# Table of crystals of three elements with Debye temperature, bulk modulus, formation energy and elastic constant C13

The table lists Debye temperature, bulk modulus, formation energy and elastic constant C13 for 11 crystals of three elements. We compute all values with MACE-MPA-0 in MACE 0.3.16.

| crystal | structure | elastic Debye temperature (K) | bulk modulus (GPa) | formation energy (eV/atom) | C13 (GPa) |
|---|---|---|---|---|---|
| BaLi2O2 | I4_1/amd | 347 | 56 | -2.01 | 46.69 |
| Zr4NbN5 | I4/mmm | 572 | 263 | -1.59 | 148.97 |
| LiAsO3 | R-3c | 304 | 32 | -1.46 | 3.79 |
| HfTi2C3 | I4/mmm | 734 | 244 | -0.88 | 94.03 |
| Mg2TaPt3 | P4/mmm | 297 | 150 | -0.80 | 118.05 |
| MgBe2As2 | P-3m1 | 410 | 81 | -0.32 | 39.40 |
| Ti2CoMo | P4/mmm | 329 | 160 | -0.26 | 119.35 |
| TaW2Mo | P4/mmm | 360 | 332 | -0.08 | 223.45 |
| Al2CoCu | R3m | 405 | 124 | -0.02 | 81.46 |
| FeCoNi | I4mm | 432 | 173 | -0.01 | 141.60 |
| MnFeCo | I4mm | 413 | 94 | 0.02 | 93.23 |

Comparing the elastic constant C13 with the formation energy across the table reveals no clear pattern. The formation energy spans from -2.01 eV/atom for BaLi2O2 to 0.02 eV/atom for MnFeCo. Mean formation energy: -0.07 eV/atom for the 4 crystals that contain cobalt, -1.02 eV/atom for all others. HfTi2C3 and MnFeCo have nearly the same elastic constant C13 (94.03 GPa and 93.23 GPa), but their formation energy differs clearly: -0.88 eV/atom against 0.02 eV/atom.